This table gives transverse speed of sound and maximum zone-centre phonon frequency without LO shift for 12 crystals that contain nitrogen. None of these values are measured. They come from LDA calculations carried out in Quantum ESPRESSO 7.5. Keep in mind that the mean atomic mass is taken from the formula and is not an outcome of the calculations.

| crystal | mean atomic mass (u) | transverse speed of sound (km/s) | max. phonon at Γ, no LO shift (cm⁻¹) |
|---|---|---|---|
| MgGeN2 (I-42d) | 31.24 | 4.3 | 754 |
| TiN (rock salt) | 30.94 | 6.1 | 554 |
| Al3GaIn2N6 (P3m1) | 38.70 | 4.8 | 740 |
| ZrN (rock salt) | 52.62 | 4.7 | 514 |
| ScN (rock salt) | 29.48 | 6.3 | 320 |
| AlN (wurtzite) | 20.49 | 6.1 | 731 |
| B2PN (P-4m2) | 16.65 | 8.2 | 923 |
| HfN (rock salt) | 96.25 | 3.5 | 522 |
| Al2PN (P-4m2) | 24.74 | 4.7 | 546 |
| ScAlIn2N4 (Cmmm) | 44.70 | 4.3 | 662 |
| Y2Al3GaN6 (P3m1) | 34.38 | 4.5 | 721 |
| Sc2AlInN4 (P2/m) | 35.97 | 4.9 | 694 |

- B2PN has the highest transverse speed of sound in the table (8.2 km/s), and HfN the lowest (3.5 km/s).
- Crystals with a higher mean atomic mass mostly have a lower transverse speed of sound, though this is a tendency and not a strict rule.
- Compare Al3GaIn2N6 with MgGeN2. Although Al3GaIn2N6 has the higher mean atomic mass (38.70 u versus 31.24 u), its transverse speed of sound of 4.8 km/s is higher than the 4.3 km/s of MgGeN2.
- Likewise, Sc2AlInN4 has a higher mean atomic mass than Al2PN (35.97 u and 24.74 u), but its transverse speed of sound is higher than that of Al2PN: 4.9 km/s for Sc2AlInN4 compared with 4.7 km/s for Al2PN.
- For TiN 6.1 km/s, ZrN 4.7 km/s, HfN 3.5 km/s, where one element moves down its group and the rest is unchanged, the transverse speed of sound decreases with each step.